## Crystals that contain nitrogen: density and volume per atom

For 12 crystals that contain nitrogen, density and volume per atom were calculated with MACE-MPA-0 using MACE. The results are given below.

| crystal | density (g/cm³) | volume per atom (Å³) |
|---|---|---|
| Al2Ga2Sb3N (Pm) | 4.778 | 24.878 |
| Ba2H3S6N (P-62m) | 2.917 | 22.966 |
| In4AsN3 (Amm2) | 6.327 | 18.905 |
| Hf3MoN2 (Imm2) | 12.350 | 14.777 |
| Lu3GeN3O2 (Fmm2) | 10.352 | 11.969 |
| Zr3Hf2VN6 (C2) | 9.144 | 11.587 |
| Al8C3N4 (R-3m) | 3.000 | 11.363 |
| Sc3GaN4 (Pm-3m) | 4.849 | 11.156 |
| Nb4CN3 (Fmm2) | 7.972 | 11.083 |
| MgSiN2 (P3m1) | 3.026 | 11.033 |
| GaAl3N4 (C2/m) | 4.173 | 10.280 |
| Ta2V2CN3 (C2/m) | 10.865 | 9.893 |

Within this set, density does not follow volume per atom in any clear way. Density follows directly from two quantities, the mean atomic mass and the volume per atom. In u and Å³, their ratio times 1.6605 is the density in g/cm³. The volume per atom ranges from 9.893 Å³ for Ta2V2CN3 to 24.878 Å³ for Al2Ga2Sb3N. These calculations do not show whether all of these crystals can be made. Some of them exist only on paper.